Crystals of space group R3m that contain sulfur and their volume per atom, elastic constant C44 and elastic constant C33

Calculations with MACE 0.3.16 at the MACE-MPA-0 level furnish the volume per atom, elastic constant C44 and elastic constant C33 of the 13 crystals of space group R3m that contain sulfur collected in the following table.

```
crystal	volume per atom (Å³)	C44 (GPa)	C33 (GPa)
Be4CdTeS4	18.30	27.1	159.2
GaInS2	22.64	7.9	36.3
CdSnTeS	27.11	6.3	39.0
Cd2TeS	31.29	11.9	69.2
MgBe3Te2S2	21.11	27.2	130.7
SrMgSO	17.69	13.6	138.2
PtPbTeS	24.32	8.7	53.5
AlAgSeS	24.19	8.9	69.6
Cu5Se2S3	19.20	16.8	119.6
RbYb2TlSe2S2	27.94	8.0	42.2
LiGaS2	18.14	0.8	104.5
MgZnS2	21.70	19.4	112.2
Zn5SeS4	20.88	26.0	128.5
```

No crystal in the table exceeds Be4CdTeS4 in elastic constant C33 (159.2 GPa), and none falls below GaInS2 (36.3 GPa). Taken as a whole, the table shows the elastic constant C33 increasing with the elastic constant C44, albeit not in every case. Compare PtPbTeS with LiGaS2: the elastic constant C44 is higher for PtPbTeS (8.7 GPa, against 0.8 GPa), whereas the elastic constant C33 is lower (53.5 GPa, against 104.5 GPa). If one separates the 3 crystals that contain magnesium from the others, the mean elastic constant C33 is 127.0 GPa in the first group and 82.2 GPa in the second.